The table below lists electron affinity, band gap and ionisation energy for 6 films that contain silver, all calculated with LAK in VASP 6.6.1. The geometries come from an earlier relaxation with r2SCAN.

| crystal | crystal structure | film | electron affinity (eV) | band gap (eV) | ionisation energy (eV) |
|---|---|---|---|---|---|
| CuAgS(010) | Cmcm | 13.4 Å | 4.25 | 0.7 | 4.92 |
| Ag2O(111) | Pn-3m | 10.9 Å | 4.50 | 0.7 | 5.16 |
| Ag3PS4(100) | Pmn2_1 | 3.8 Å | 3.40 | 2.1 | 5.54 |
| InAgSe2(110) | I-42d | 8.6 Å | 4.32 | 1.6 | 5.92 |
| AlAgO2(010) | Pna2_1 | 6.9 Å | 4.71 | 1.4 | 6.08 |
| Zn2AgBO4(100) | I-42m | 11.8 Å | 5.57 | 1.1 | 6.71 |

The ionisation energy and the electron affinity tend to go up together: where the ionisation energy is higher, the electron affinity is mostly larger as well. Look at Ag3PS4(100) and CuAgS(010) to see that the rule is not strict: Ag3PS4(100) has a higher ionisation energy (5.54 eV against 4.92 eV), but a smaller electron affinity (3.40 eV against 4.25 eV). Of all entries, Zn2AgBO4(100) has the highest ionisation energy, at 6.71 eV, and CuAgS(010) the lowest, at 4.92 eV.